## Computed maximum zone-centre phonon frequency without LO shift and formation energy for a set of crystals of space group P3m1

For 7 crystals of space group P3m1, the table reports the maximum zone-centre phonon frequency without LO shift and formation energy. All entries come from LDA calculations that we run in VASP 6.6.1.

```
crystal     max. phonon at Γ, no LO shift (cm⁻¹)  formation energy (eV/atom)
Hg6TeSe3S2                                   262                       -0.18
Si7GeC8                                      941                       -0.18
Ga3SbAsP                                     350                       -0.23
Al6As5N                                      692                       -0.45
WMoN2                                        753                       -0.47
AlGaPN                                       712                       -0.71
YGaN2                                        651                       -1.12
```

Averaged over the 4 crystals that contain nitrogen, the formation energy is -0.69 eV/atom. The other crystals give a mean of -0.20 eV/atom. No systematic connection between formation energy and maximum zone-centre phonon frequency without LO shift appears in these data.